**Point defects in crystals that contain manganese compared by density of states near the Fermi level and maximum atomic spin moment**

The table lists density of states near the Fermi level and maximum atomic spin moment for 18 point defects in crystals that contain manganese. All values were calculated with PBEsol in VASP 6.6.1.

```
crystal	crystal structure	defect	DOS within 0.4 eV of the Fermi level (states/eV per atom)	max. spin moment of an atom (μB)
MnNi2Sb	Heusler	Ni vacancy, cell of 31 atoms	0.574	3.516
MnPt	P4/mmm	V-doped, cell of 32 atoms	0.633	3.486
CaMn2Te3	P-3m1	Te vacancy (next to 3 Ca and 3 Mn), cell of 23 atoms	0.442	4.194
MnCu2SnS4	I-42m	25% Pd	0.327	3.757
MnAl2FeRh4	P4/mmm	Al vacancy (site 1 of 2), cell of 31 atoms	0.543	3.365
MnFe3Ni12	P4/mmm	middle pair of Co dopants, cell of 16 atoms	0.930	2.911
NbMnC	Pnc2	P-doped, cell of 24 atoms	0.694	2.054
MnGa	P4/mmm	6.25% Mo, +1.5% biaxial strain in the (001) plane	0.563	2.592
Mg3MnZn2O6	P3m1	Mg vacancy (site 1 of 3), cell of 35 atoms	0.117	3.932
LaMn2Ge2	I4/mmm	Al-doped, cell of 25 atoms	0.719	2.113
MnNiSb	half-Heusler	25% Cu	0.322	3.757
Mn2P	P-62m	Sb-doped, cell of 27 atoms	0.933	2.776
Mn2Fe2Co	I4mm	Mn vacancy (next to 8 Fe), cell of 24 atoms	1.273	2.471
MnAuSn	half-Heusler	25% Zn	0.346	3.869
MnZn	CsCl type	Zn vacancy, cell of 31 atoms	0.618	2.920
Mn2Cu2SbAs	P4mm	As-on-Sb antisite, cell of 24 atoms	0.444	3.353
MnNi2Sn	Heusler	12.5% Mg	0.621	3.508
MnPt3	Cu3Au type	11.1% Co	0.884	3.705
```

- Of all the crystals here, the Mn vacancy in Mn2Fe2Co has the highest density of states near the Fermi level. Its value is 1.273 states/eV per atom. The lowest density of states near the Fermi level is that of the Mg vacancy in Mg3MnZn2O6, 0.117 states/eV per atom.
- As a rule, a higher density of states near the Fermi level goes with a smaller maximum atomic spin moment. Some crystals may not follow it.
- Not every crystal fits. MnPt3 with 11.1% Co has a higher density of states near the Fermi level than MnGa with 6.25% Mo (0.884 states/eV per atom against 0.563 states/eV per atom), but a larger maximum atomic spin moment (3.705 μB against 2.592 μB).
- Sb-doped Mn2P and P-doped NbMnC also break the pattern. Sb-doped Mn2P has the higher density of states near the Fermi level, 0.933 states/eV per atom against 0.694 states/eV per atom. Yet its maximum atomic spin moment is larger: 2.776 μB against 2.054 μB.
- Compare the Ni vacancy in MnNi2Sb with MnGa with 6.25% Mo. Their density of states near the Fermi level values, 0.574 states/eV per atom and 0.563 states/eV per atom, nearly match. Their maximum atomic spin moment values, 3.516 μB and 2.592 μB, clearly do not.